### Crystals that contain chlorine: band gap and effective electron mass

The table lists the band gap and effective electron mass of 8 crystals that contain chlorine, calculated with SCAN in VASP 6.6.1. The geometries used here had been relaxed with PBE.

```
crystal        structure  band gap (eV)  electron mass (mₑ)
GeSnPb2Cl8          P2/m           2.86               0.524
K3BrCl2            P-3m1           5.22               0.388
Cs2SnPbBr3Cl3         Pm           1.66               0.232
PbClF             P4/nmm           3.75               0.460
Mg2PCl               R3m           0.60               0.254
Cs2Sn2Br3Cl3        Amm2           1.33               0.213
Cs2Pb2Br3Cl3        Amm2           2.33               0.263
Ag3BrCl2            Immm           1.24               0.258
```

GeSnPb2Cl8 shows the largest effective electron mass, 0.524 mₑ, while Cs2Sn2Br3Cl3 shows the smallest effective electron mass, 0.213 mₑ. In most cases, a larger effective electron mass goes with a larger band gap. The tendency does not hold for GeSnPb2Cl8 and K3BrCl2. The effective electron mass of GeSnPb2Cl8 is larger, 0.524 mₑ against 0.388 mₑ, but its band gap, 2.86 eV, is smaller than that of K3BrCl2, 5.22 eV.